**Formation energy and mean nearest-neighbour distance in crystals that contain tin**

I calculated the formation energy and mean nearest-neighbour distance of 15 crystals that contain tin with MACE-MPA-0 in MACE, and the table below lists the results.

```
crystal                 formation energy (eV/atom)  mean nearest-neighbour distance (Å)
SiSn4C3 (P3m1)                               1.026                                2.256
KAlSn2O6 (P4/mmm)                           −1.470                                2.166
TiSn3S8 (R-3m)                              −0.586                                2.517
Si4SnC5 (P3m1)                               0.013                                1.916
CuAuSn2 (P-31m)                             −0.105                                2.728
SnPbSO2 (P4/mmm)                            −0.956                                2.349
Ge7Sn (I-42m)                                0.022                                2.498
SnSb (WC type)                               0.146                                3.368
CdCu2SnO4 (P-3m1)                           −0.964                                1.925
Ba2TiSnO6 (Amm2)                            −2.771                                2.145
Si5SnPbC5 (Cm)                               0.316                                1.979
Si5GeSn2 (Cmm2)                              0.102                                2.458
AuSn (CsCl type)                            −0.058                                3.084
BaSr2Sn4PbO12 (I4/mmm)                      −2.135                                2.221
NbSnPb2Se6 (P4/mmm)                         −0.221                                2.728
```

The mean nearest-neighbour distance and the formation energy appear unrelated here. SiSn4C3 and BaSr2Sn4PbO12 are almost equal in mean nearest-neighbour distance, at 2.256 Å and 2.221 Å. Their formation energies, 1.026 eV/atom and −2.135 eV/atom, are not.

These results say nothing about whether each crystal can actually be made, and some exist only on paper.